### Electron affinity and surface energy across films that contain zinc

Using VASP and PBEsol, the electron affinity and surface energy were calculated for 14 films that contain zinc, as listed in the table below.

```
crystal          crystal structure    film  electron affinity (eV)  surface energy (J/m²)
Zn2TeS(11-20)                 P3m1   6.1 Å                   3.534                  0.278
Zn4HgTe5(11-20)                R3m   6.5 Å                   3.715                  0.299
ZnCdSe2(010)                    Cm   6.2 Å                   3.912                  0.338
BaZnF4(110)                 Cmc2_1   4.0 Å                   1.942                  0.443
Zn4CdS5(11-20)                 R3m   7.7 Å                   3.824                  0.451
ZnS(110)               zinc blende   7.6 Å                   3.573                  0.517
SrZn2Sb2(10-11)              P-3m1   6.9 Å                   3.793                  0.614
ZnCdNF(11-20)                 P3m1   5.1 Å                   4.803                  0.733
ZnSiP2(110)                  I-42d   3.8 Å                   4.377                  0.784
Mg5ZnO6(010)                  Cmmm   6.3 Å                   2.130                  0.997
ZnGeN2(11-20)                 P3m1   7.9 Å                   5.031                  1.245
ZnSn2O5(001)                  Cmcm   5.1 Å                   5.972                  1.880
MgZnO2(11-20)                 R-3m   4.5 Å                   4.045                  2.014
Zn2GaPN4(100)                  I-4  11.1 Å                   5.412                  2.808
```

Looking at the surface energy, Zn2TeS(11-20) is at the low end of the table with 0.278 J/m² and Zn2GaPN4(100) at the high end with 2.808 J/m². Crystals with a higher surface energy mostly have a larger electron affinity as well. Mg5ZnO6(010) and ZnCdSe2(010) go against this: Mg5ZnO6(010) has a surface energy of 0.997 J/m² and ZnCdSe2(010) one of 0.338 J/m², but the electron affinity is 2.130 eV for Mg5ZnO6(010) and 3.912 eV for ZnCdSe2(010), so that of Mg5ZnO6(010) is smaller.